Calculated with RPBE in VASP: band gaps of 8 crystals that contain silicon. All crystals were relaxed with PBE first. The formula alone gives the mean atomic mass. It is not an output of the calculations.

```
crystal        structure  band gap (eV)  mean atomic mass (u)
Si3Ge4SnPbC           Cm           0.00                    71
VW2Si6              Fmmm           0.00                    65
Mn6SiGe           P4/mmm           0.00                    54
SiGe         zinc blende           0.69                    50
SiGe                P3m1           0.54                    50
ZrTi3Si8            C222           0.00                    38
SiGeO4              P2/c           2.91                    27
Mg2SiO4           I4/mmm           3.65                    20
```

Mostly, the band gap is smaller in crystals whose mean atomic mass is higher. SiGe (zinc blende) and ZrTi3Si8 go against this. SiGe (zinc blende) has the higher mean atomic mass (50 u against 38 u), yet its band gap is larger: 0.69 eV against 0.00 eV.